Here we report calculated minimum direct gap, ionisation energy and electron affinity for 6 films with (110) faces that contain arsenic. All values come from PBE+D3 calculations run in CP2K. We used structures that had previously been relaxed with PBEsol.

| crystal | crystal structure | film | minimum direct gap (eV) | ionisation energy (eV) | electron affinity (eV) |
|---|---|---|---|---|---|
| Cd2Ge2BiAs3(110) | – | 8 Å, Bi at the surface | 0.675 | 4.3 | 3.9 |
| Cd2Ge2As3N(110) | – | 8 Å, N at the surface | 0.694 | 4.8 | 4.2 |
| Cd2Ge2As3P(110) | – | 8 Å, P at the surface | 0.873 | 5.0 | 4.3 |
| Cd2As2O7(110) | C2/m | 10.9 Å | 2.186 | 7.3 | 5.3 |
| InAs(110) | zinc blende | 10.8 Å | 0.668 | 4.8 | 4.1 |
| CdGeAs2(110) | – | 8 Å, As at the surface | 0.833 | 4.8 | 4.2 |

The electron affinity ranges from 3.9 eV for Cd2Ge2BiAs3(110) to 5.3 eV for Cd2As2O7(110). The electron affinity and the ionisation energy largely go together in this set: a larger electron affinity usually comes with a higher ionisation energy.